On the electron affinity, band gap, ionisation energy and surface energy of films with (001) faces

For 13 films with (001) faces, the electron affinity, band gap, ionisation energy and surface energy were calculated with r2SCAN+D3(BJ) using the unnamed code, and the results are gathered in the following table.

| crystal | crystal structure | film | electron affinity (eV) | band gap (eV) | ionisation energy (eV) | surface energy (J/m²) |
|---|---|---|---|---|---|---|
| ScN(001) | rock salt | 4.5 Å | 2.58 | 0.9 | 3.435 | 1.638 |
| Li9Bi2Sb(001) | Immm | 21.0 Å | 3.05 | 1.0 | 4.044 | 0.752 |
| Ca2PN3(001) | Cmce | 5.6 Å | 1.55 | 2.6 | 4.195 | 1.528 |
| Sr5TeSe4(001) | I4/m | 9.4 Å | 2.05 | 2.6 | 4.680 | 0.492 |
| Na2Be2O3(001) | P2_1/c | 12.3 Å | 1.16 | 3.7 | 4.907 | 1.192 |
| BaTiS4(001) | C2/c | 5.6 Å | 3.54 | 1.8 | 5.358 | 0.332 |
| Ag2CO3(001) | P2_1/m | 14.8 Å | 5.37 | 1.1 | 6.470 | 0.720 |
| Ag2SeO4(001) | Fddd | 12.5 Å | 5.40 | 1.1 | 6.505 | 0.498 |
| LaSbO4(001) | Pbcn | 7.7 Å | 3.67 | 2.8 | 6.509 | 1.417 |
| SnO2(001) | rutile | 9.7 Å | 5.57 | 1.3 | 6.820 | 2.298 |
| HfO2(001) | P2_1/c | 10.5 Å | 2.80 | 4.7 | 7.487 | 1.952 |
| SiO2(001) | rutile | 5.3 Å | 3.07 | 5.2 | 8.279 | 1.298 |
| CO2(001) | P4_12_12 | 12.7 Å | 3.12 | 6.3 | 9.433 | -0.404 |

No clear relation between the surface energy and the electron affinity emerges from these results. A close match in surface energy does not guarantee a similar electron affinity: Sr5TeSe4(001) and Ag2SeO4(001), with 0.492 J/m² and 0.498 J/m², have an electron affinity of 2.05 eV and 5.40 eV respectively.